## Computed volume per atom and density for a set of crystals that contain zirconium

The following table contains calculated values of volume per atom and density for 10 crystals that contain zirconium. The calculations were carried out in VASP 6.6.1 with PBEsol. No calculation is needed for the mean atomic mass, since it follows from the formula of each crystal.

```
crystal            volume per atom (Å³)  mean atomic mass (u)  density (g/cm³)
ZrSi2GeO8 (P2/m)                   9.43                    29              5.1
ZrTi2O6 (C2)                      21.08                    31              2.5
Zr2Ti2VN5 (R3m)                   10.13                    40              6.5
K2ZrWO6 (P4/mmm)                  13.21                    45              5.6
Zr2NO (R-3m)                      11.83                    53              7.5
ZrHf2Cr3N6 (Amm2)                 10.27                    57              9.3
ZrTiCu2 (Cm)                      15.31                    67              7.2
Zr3NbW2N6 (Cm)                    11.18                    68             10.1
ZrHf3S8 (Cmmm)                    19.28                    74              6.3
ZrHfW2N4 (P-6m2)                  10.87                    87             13.2
```

A higher density mostly goes with a higher mean atomic mass in this table, but not in every case. An exception to this tendency is formed by Zr2NO and ZrHf3S8. The density of Zr2NO is higher (7.5 g/cm³ against 6.3 g/cm³), yet its mean atomic mass (53 u) is lower than that of ZrHf3S8 (74 u). In ZrHf3S8 the atoms are heavier than in Zr2NO, yet the density is lower. This is because the volume per atom of ZrHf3S8, 19.28 Å³, is greater than that of Zr2NO, 11.83 Å³. The density ranges from 2.5 g/cm³ for ZrTi2O6 to 13.2 g/cm³ for ZrHfW2N4.